The table below lists the formation energy and mean nearest-neighbour distance of 18 crystals of four elements, as calculated with PET-OMAD-S in UPET 0.3.1. It should be stated that the mean atomic mass follows from the formula alone and is not a calculated quantity.

```
crystal             formation energy (eV/atom)  mean nearest-neighbour distance (Å)  mean atomic mass (u)
CaMgC2N4 (C2/m)                        -0.8080                               1.4986                    18
Al5Ga3As4P4 (Cm)                       -0.2331                               2.3651                    48
Al7GaAs6P2 (Imm2)                      -0.4404                               2.4154                    48
V10SiPbB4 (I422)                       -0.4829                               2.1802                    49
ZrTiMo2Si4 (Pm)                        -0.6261                               2.5014                    55
Al4Sb2AsP (Pmm2)                       -0.2661                               2.4850                    57
Al2In2As3P (R3m)                       -0.3063                               2.4859                    67
ZrHf2Nb2N5 (I4mm)                      -1.6543                               2.2081                    70
TaNb2VC2 (Cm)                          -0.5386                               2.1082                    74
GeSnSeS (Cm)                           -0.3353                               2.6053                    76
Al2In3Sb3P2 (Imm2)                     -0.1507                               2.5968                    83
GaIn3As3P (Pm)                         -0.2163                               2.5054                    84
PdPtSiGe (Pc)                          -0.6011                               2.4469                   101
SbAsTe2Se (Imm2)                        0.0161                               2.8404                   106
SnPb2SeS2 (I4/mmm)                     -0.5137                               2.9242                   113
Cd3HgTe2Se2 (Pm)                       -0.3822                               2.6855                   119
BiSbTe2Se (C2)                         -0.1233                               2.8320                   133
Tl2Pt10AsP (Pmmm)                      -0.1945                               2.5513                   176
```

Of the crystals in the table, SnPb2SeS2 has the largest mean nearest-neighbour distance, at 2.9242 Å, and CaMgC2N4 the smallest, at 1.4986 Å. On the whole, mean nearest-neighbour distance and mean atomic mass move in the same direction across the table, although individual crystals depart from this. Al7GaAs6P2 and TaNb2VC2 form an exception: the larger mean nearest-neighbour distance belongs to Al7GaAs6P2 (2.4154 Å, compared with 2.1082 Å), whereas its mean atomic mass (48 u) is lower than that of TaNb2VC2 (74 u). Al2In3Sb3P2 and Tl2Pt10AsP have nearly the same mean nearest-neighbour distance (2.5968 Å and 2.5513 Å) but clearly different values of mean atomic mass (83 u and 176 u).